**Band gap, elastic constant C33, elastic constant C44 and elastic constant C12 across crystals that contain phosphorus**

This table holds calculated values of the band gap, elastic constant C33, elastic constant C44 and elastic constant C12 for 6 crystals that contain phosphorus. The calculations were done in VASP at the r2SCAN+rVV10 level.

| crystal | structure | band gap (eV) | C33 (GPa) | C44 (GPa) | C12 (GPa) |
|---|---|---|---|---|---|
| Ga3P2N | P3m1 | 0.00 | 237.73 | 54 | 66 |
| BP | R3m | 1.00 | 24.89 | 5 | 109 |
| GaP | P-6m2 | 1.24 | 12.65 | 9 | 91 |
| Al3AsP2 | P3m1 | 1.63 | 173.21 | 43 | 55 |
| Al3As2P | I-4m2 | 1.74 | 124.18 | 61 | 32 |
| BPO4 | I-4 | 8.26 | 182.49 | 74 | −37 |

There is a general tendency for the band gap to be smaller in crystals whose elastic constant C12 is higher. Compare BP with Ga3P2N. Although the elastic constant C12 of BP (109 GPa) is higher than that of Ga3P2N (66 GPa), the band gap of BP (1.00 eV) is larger than that of Ga3P2N (0.00 eV). The band gap ranges from 0.00 eV for Ga3P2N up to 8.26 eV for BPO4.